Below are mean nearest-neighbour distance and surface energy for 12 films that contain sulfur. These are calculated values, obtained with PET-OMAD-S in UPET.

\begin{tabular}{lrrrr}
\hline
crystal & crystal structure & film & mean nearest-neighbour distance (Å) & surface energy (J/m²) \\
\hline
CsLuS2(11-20) & P6\_3/mmc & 3.9 Å & 2.7755 & 0.288 \\
SnSeS(110) & Imma & 8.0 Å & 2.5583 & 0.324 \\
ZrSiS(100) & P4/nmm & 16.0 Å & 2.5541 & 1.728 \\
Mg2SeS(11-20) & R3m & 18.2 Å & 2.4537 & 0.519 \\
Cd4HgS5(100) & I-4m2 & 4.2 Å & 2.4482 & 0.321 \\
Zn2SeS(11-20) & R3m & 7.8 Å & 2.3028 & 0.417 \\
CuInS2(110) & I-42d & 3.9 Å & 2.2869 & 0.403 \\
Zn5SeS4(010) & Cm & 5.7 Å & 2.2801 & 0.514 \\
PdSeS(010) & P2\_1/c & 11.5 Å & 2.2593 & 0.642 \\
CuAsS(100) & Pnma & 16.9 Å & 2.2460 & 0.427 \\
LiGaS2(010) & Pna2\_1 & 3.9 Å & 2.2113 & 0.463 \\
CaSO4(100) & Cmcm & 7.0 Å & 1.6263 & 0.267 \\
\hline
\end{tabular}

For CsLuS2(11-20) the mean nearest-neighbour distance is 2.7755 Å, the largest value here. For CaSO4(100) it is 1.6263 Å, the smallest value. No clear link between the mean nearest-neighbour distance and the surface energy is seen here. Compare SnSeS(110) (mean nearest-neighbour distance 2.5583 Å, surface energy 0.324 J/m²) with ZrSiS(100) (mean nearest-neighbour distance 2.5541 Å, surface energy 1.728 J/m²). The mean nearest-neighbour distances are close, the surface energies clearly differ.